## Computed elastic constant C44, elastic constant C11 and minimum optical phonon frequency for a set of crystals that contain nitrogen

What follows is a table of elastic constant C44, elastic constant C11 and minimum optical phonon frequency for 11 crystals that contain nitrogen, computed with UPET at the PET-MAD-S 1.6 level. No calculation is needed for the mean atomic mass, which is obtained from the composition given by the formula.

| crystal | structure | C44 (GPa) | mean atomic mass (u) | C11 (GPa) | min. optical phonon at Γ (cm⁻¹) |
|---|---|---|---|---|---|
| ScBN2 | P4/mmm | 119 | 21 | 463.43 | -723.51 |
| AlInB2N4 | R3m | 75 | 27 | 233.38 | 96.62 |
| Y3Al2InN6 | P3m1 | 43 | 43 | 198.34 | 52.19 |
| ZrN | NiAs type | 141 | 53 | 475.65 | 169.47 |
| ZrNbN2 | P3m1 | 155 | 53 | 356.17 | 83.86 |
| Zr3HfN4 | R-3m | 169 | 64 | 376.26 | 100.20 |
| TaVN2 | P-6m2 | 231 | 65 | 584.29 | 223.41 |
| Al2In4As3N3 | P3m1 | 30 | 65 | 118.03 | 30.45 |
| ScInBiN3 | I4mm | 87 | 68 | 319.15 | 86.41 |
| TiTa2NbN4 | R3m | 160 | 70 | 349.04 | 98.11 |
| HgGeN2 | P3m1 | 49 | 75 | 169.39 | 56.36 |

The elastic constant C44 is highest for TaVN2, with 231 GPa, and lowest for Al2In4As3N3, with 30 GPa. In general, the elastic constant C44 follows the elastic constant C11: where the elastic constant C11 is higher, the elastic constant C44 is usually higher too. Set against TiTa2NbN4, ScBN2 breaks the pattern: with 463.43 GPa its elastic constant C11 is higher than the 349.04 GPa of TiTa2NbN4, but with 119 GPa its elastic constant C44 is lower than the 160 GPa of TiTa2NbN4. The crystals ZrN and Zr3HfN4 likewise depart from the tendency. Although ZrN has the higher elastic constant C11 of the two, 475.65 GPa against 376.26 GPa for Zr3HfN4, it shows the lower elastic constant C44, 141 GPa against 169 GPa. The mean elastic constant C44 is 49 GPa among the 3 crystals that contain aluminium and 139 GPa among the rest. Some frequencies in the phonon tables are listed as negative numbers. These represent imaginary frequencies, which indicate that the structure is not stable in this form.